**Crystals that contain titanium compared by formation energy and shear modulus**

The table lists the formation energy and shear modulus of 10 crystals that contain titanium, calculated with PET-OMat-S in UPET.

<table>
<tr><th>crystal</th><th>formation energy (eV/atom)</th><th>shear modulus (GPa)</th></tr>
<tr><td>Ti2NiSn (Ama2)</td><td>−0.264</td><td>24.11</td></tr>
<tr><td>TiNiSi2 (Pmmn)</td><td>−0.493</td><td>61.21</td></tr>
<tr><td>Ti2VSiC4 (P3m1)</td><td>−0.080</td><td>64.16</td></tr>
<tr><td>Ti2VMoSi4 (Pmm2)</td><td>−0.386</td><td>65.02</td></tr>
<tr><td>Hf4Ti3IrSi8 (Pm)</td><td>−0.694</td><td>75.47</td></tr>
<tr><td>Zr2Ti2Si3Ge (Pm)</td><td>−0.779</td><td>78.81</td></tr>
<tr><td>TiW4 (R-3m)</td><td>−0.092</td><td>88.13</td></tr>
<tr><td>Ti2BC (P2_1/m)</td><td>−0.768</td><td>135.20</td></tr>
<tr><td>Ti2Nb2C3N (I4/mmm)</td><td>−0.916</td><td>171.88</td></tr>
<tr><td>TiN (WC type)</td><td>−1.468</td><td>172.79</td></tr>
</table>

There is a general tendency for the formation energy to be lower where the shear modulus is higher. TiW4 and TiNiSi2 run against this tendency. Although the shear modulus of TiW4 is higher, 88.13 GPa as against 61.21 GPa, its formation energy (−0.092 eV/atom) is higher than that of TiNiSi2 (−0.493 eV/atom). Another exception is Ti2VSiC4. Its shear modulus of 64.16 GPa is higher than the 24.11 GPa of Ti2NiSn, yet its formation energy, −0.080 eV/atom, is higher than that of Ti2NiSn (−0.264 eV/atom). The formation energy ranges from −1.468 eV/atom for TiN to −0.080 eV/atom for Ti2VSiC4.